# Computed volume per atom and formation energy of crystals of three elements

For 13 crystals of three elements, the table gives volume per atom and formation energy. The values come from PBE calculations run in VASP 6.6.1.

```json
[
  {"crystal": "CrWO6", "structure": "Cmm2", "volume per atom (Å³)": 13.62, "formation energy (eV/atom)": -1.800},
  {"crystal": "Ti2NbB6", "structure": "R-3m", "volume per atom (Å³)": 8.85, "formation energy (eV/atom)": -0.953},
  {"crystal": "Sr3CrN3", "structure": "P6_3/m", "volume per atom (Å³)": 19.90, "formation energy (eV/atom)": -0.843},
  {"crystal": "Pt8Si3Ge", "structure": "Pm", "volume per atom (Å³)": 15.24, "formation energy (eV/atom)": -0.546},
  {"crystal": "AuHF2", "structure": "P4/mmm", "volume per atom (Å³)": 15.71, "formation energy (eV/atom)": -0.542},
  {"crystal": "Ca7Ni4Ge13", "structure": "P4/m", "volume per atom (Å³)": 19.52, "formation energy (eV/atom)": -0.512},
  {"crystal": "Mg7Al3Ni8", "structure": "C2/m", "volume per atom (Å³)": 14.48, "formation energy (eV/atom)": -0.300},
  {"crystal": "La2Co2Sn", "structure": "Cmce", "volume per atom (Å³)": 22.13, "formation energy (eV/atom)": -0.278},
  {"crystal": "NiPdSi4", "structure": "R-3m", "volume per atom (Å³)": 14.94, "formation energy (eV/atom)": -0.251},
  {"crystal": "Ti6Fe16Ir7", "structure": "Fm-3m", "volume per atom (Å³)": 13.93, "formation energy (eV/atom)": -0.139},
  {"crystal": "YV8Ni4", "structure": "I4/mmm", "volume per atom (Å³)": 13.89, "formation energy (eV/atom)": -0.067},
  {"crystal": "Cr4PtSi", "structure": "Pccm", "volume per atom (Å³)": 13.20, "formation energy (eV/atom)": 0.043},
  {"crystal": "Hf2Ge3Sn", "structure": "I-4m2", "volume per atom (Å³)": 29.06, "formation energy (eV/atom)": 0.287}
]
```

Sorting the table by volume per atom leaves the formation energy without any clear pattern. Hf2Ge3Sn and CrWO6 mark the two ends of the range in formation energy, with 0.287 eV/atom and -1.800 eV/atom.